**Volume per atom and minimum optical phonon frequency of crystals of space group C2/m**

Calculations with SevenNet-0 in SevenNet provide the volume per atom and minimum optical phonon frequency of the 14 crystals of space group C2/m compiled below.

```
crystal       volume per atom (Å³)  min. optical phonon at Γ (cm⁻¹)
Ge3Bi2Te3Se3                 29.72                           −123.7
MgHfZnSe4                    24.22                            −84.5
LiInO                        16.84                           −176.1
LaLuCu2O4                    16.45                             66.8
Ti5SnP6                      16.36                             66.2
Zn2Al5                       16.21                             63.1
LaZrFe4Si4                   14.87                            100.5
Sr4GeSnO8                    14.36                             41.8
LuFeAg2O4                    14.35                             61.7
Al5Co2Rh3                    12.92                            110.9
CoRh                         12.58                             76.2
Zr4Hf2C3N3                   12.55                            113.4
Cr2WB3                        9.24                             95.7
Al4GaN5                       8.54                            194.6
```

The minimum optical phonon frequency of Al4GaN5, 194.6 cm⁻¹, is the highest minimum optical phonon frequency in the set. At the other end lies LiInO, with −176.1 cm⁻¹. In most cases, the minimum optical phonon frequency is lower where the volume per atom is larger. LaLuCu2O4 and Sr4GeSnO8 depart from this tendency. LaLuCu2O4 has the larger volume per atom (16.45 Å³ against 14.36 Å³), yet its minimum optical phonon frequency (66.8 cm⁻¹) is higher than that of Sr4GeSnO8 (41.8 cm⁻¹). Likewise, Ti5SnP6 has a larger volume per atom than LuFeAg2O4 (16.36 Å³ and 14.35 Å³, respectively), while the minimum optical phonon frequency of Ti5SnP6 (66.2 cm⁻¹) is higher than that of LuFeAg2O4 (61.7 cm⁻¹). The 3 crystals that contain aluminium have a mean minimum optical phonon frequency of 122.9 cm⁻¹, the others one of 21.6 cm⁻¹. Imaginary phonon frequencies are listed in the table as negative values. Each such entry indicates that the structure is not stable in this form.